Calculated phonon-limited resistivity at 300 K and mean nearest-neighbour distance of crystals of four elements

For 12 crystals of four elements, phonon-limited resistivity at 300 K and mean nearest-neighbour distance were computed. The method was r2SCAN, and the program was the unnamed code. The table shows the results.

```
crystal,resistivity from phonons at 300 K (μΩ cm),mean nearest-neighbour distance (Å)
HfTiCN (P3m1),34.27,2.202
HfAlWC (P-6m2),72.94,2.344
TiTaAlC (P-6m2),20.76,2.321
Ta2WMoC4 (Pmm2),81.47,2.219
NbMo2CN2 (P-6m2),15.29,2.192
ZrTa2NbSi2 (Fmm2),34.19,2.636
Ti4AlInC2 (P-6m2),11.86,2.321
TiVCN (R3m),41.07,2.083
Ti2TaSi4Ge2 (C222),14.29,2.564
TaNb4CN4 (P3m1),23.81,2.220
CoPtSiGe (Pmn2_1),24.32,2.347
Sc3Al3Ga2Ru (P-62m),25.53,2.658
```

In this table, the phonon-limited resistivity at 300 K does not follow the mean nearest-neighbour distance in any clear way. HfAlWC and TiTaAlC almost match in mean nearest-neighbour distance (2.344 Å, 2.321 Å). In phonon-limited resistivity at 300 K they differ clearly (72.94 μΩ cm, 20.76 μΩ cm). Ta2WMoC4 has the highest phonon-limited resistivity at 300 K in the table, 81.47 μΩ cm. The lowest phonon-limited resistivity at 300 K belongs to Ti4AlInC2, with 11.86 μΩ cm.